**Calculated defect formation energy and maximum shift of a host atom of point defects in crystals that contain aluminium**

The table gives defect formation energy and maximum shift of a host atom for 13 point defects in crystals that contain aluminium, calculated with PET-OMat-S+D3(BJ) in UPET 0.3.1.

```
crystal,crystal structure,defect,defect formation energy (eV),max. shift of a host atom (Å)
AlGaInP3,Imm2,"In vacancy, cell of 29 atoms",3.8,0.48
AlInSe2,Cm,"Al-on-In antisite (site 1 of 3), cell of 36 atoms",-0.4,0.26
ZnAl6SiN8,Pm,"N vacancy (site 5 of 6), cell of 31 atoms",5.2,0.06
AlIn5N6,P3m1,"In vacancy (site 1 of 5), cell of 35 atoms",6.3,0.21
Al2InP3,P3m1,"P interstitial, cell of 25 atoms",2.8,0.98
Al2GaAs3,P3m1,"As vacancy (next to 3 Al and 1 Ga), +1% biaxial strain in the (0001) plane, cell of 53 atoms",3.7,0.55
GaAlSb2,P3m1,"Sb vacancy (site 1 of 6), cell of 35 atoms",2.8,0.70
Al4SeS3,P3m1,"Al vacancy (site 3 of 4), cell of 31 atoms",2.6,1.25
Al4GaP5,Imm2,"Ga interstitial, cell of 31 atoms",3.0,0.18
TiAlIrRu,P4mm,"Ti-on-Al antisite, cell of 32 atoms",0.3,0.07
Al5AsP4,I-4,"Al interstitial, cell of 41 atoms",3.1,0.18
AlB2P3,P3m1,"B-on-P antisite (next to 4 B), cell of 24 atoms",2.7,0.16
Al3Ga2InN6,Cm,"Al vacancy (site 3 of 3), cell of 35 atoms",9.5,0.26
```

- The lowest defect formation energy is that of the Al-on-In antisite in AlInSe2, -0.4 eV. The highest is that of the Al vacancy in Al3Ga2InN6, 9.5 eV.
- In this set, the maximum shift of a host atom does not follow the defect formation energy in any clear way.
- The 3 crystals that contain nitrogen have a mean defect formation energy of 7.0 eV. The others average 2.4 eV.

Defect energies here are for neutral defects, with atoms exchanged with the pure elements.